Results for germanium vacancies: defect formation energy, outward shift of the neighbours and maximum shift of a host atom

For 17 germanium vacancies, I calculated the defect formation energy, outward shift of the neighbours and maximum shift of a host atom with PET-MAD-S 1.6 as implemented in UPET 0.3.1. The results are collected in the following table.

```
crystal    crystal structure                                                           defect  defect formation energy (eV)  mean outward shift of neighbours (Å)  max. shift of a host atom (Å)
WMoSi2Ge2               Cmmm                                     Ge vacancy, cell of 35 atoms                         0.928                                 −0.06                            0.2
Si2GeSnC2                 Cm                                     Ge vacancy, cell of 35 atoms                         1.106                                 −0.21                            0.4
GeP3                    R-3m                                     Ge vacancy, cell of 31 atoms                         1.186                                  0.14                            0.2
Si4Ge5Sn               I-4m2                       Ge vacancy (site 1 of 3), cell of 29 atoms                         1.479                                 −0.64                            2.4
TiWSiGe                 Pmm2  Ge vacancy (next to 2 Ge, 4 Si, 4 Ti and 2 W), cell of 31 atoms                         1.846                                 −0.13                            0.8
Ge7Sn                   P3m1                       Ge vacancy (site 3 of 7), cell of 31 atoms                         1.889                                 −0.54                            2.0
GeSe2                      –                              Ge vacancy, sheet, cell of 35 atoms                         2.139                                  0.18                            1.1
Si2Ge9C                 P3m1                       Ge vacancy (site 7 of 9), cell of 47 atoms                         2.232                                 −0.22                            0.4
SiGe15                    Pm                     Ge vacancy (site 14 of 15), cell of 31 atoms                         2.485                                 −0.32                            0.4
Ge                  P6_3/mmc                       Ge vacancy (site 2 of 2), cell of 31 atoms                         2.490                                 −0.32                            0.4
Si5GeC4                  I-4                                     Ge vacancy, cell of 39 atoms                         2.535                                 −0.25                            0.3
Si2Ge                   P3m1                      Ge vacancy (next to 4 Ge), cell of 47 atoms                         2.686                                 −0.30                            0.3
SiGe9                    R3m                       Ge vacancy (site 1 of 9), cell of 29 atoms                         2.740                                 −0.32                            0.3
Nb3Ge                  Pm-3n                                     Ge vacancy, cell of 31 atoms                         2.892                                 −0.01                            0.0
SiGe5                   Imm2             Ge vacancy (next to 3 Ge and 1 Si), cell of 29 atoms                         2.911                                 −0.38                            0.4
Ti6SiGe2               P-62m                                     Ge vacancy, cell of 53 atoms                         3.769                                 −0.05                            0.3
Si3GeSn                  R3m                       Ge vacancy (site 1 of 2), cell of 29 atoms                         3.870                                 −0.59                            2.0
```

In this table I see no clear relation between the outward shift of the neighbours and the defect formation energy.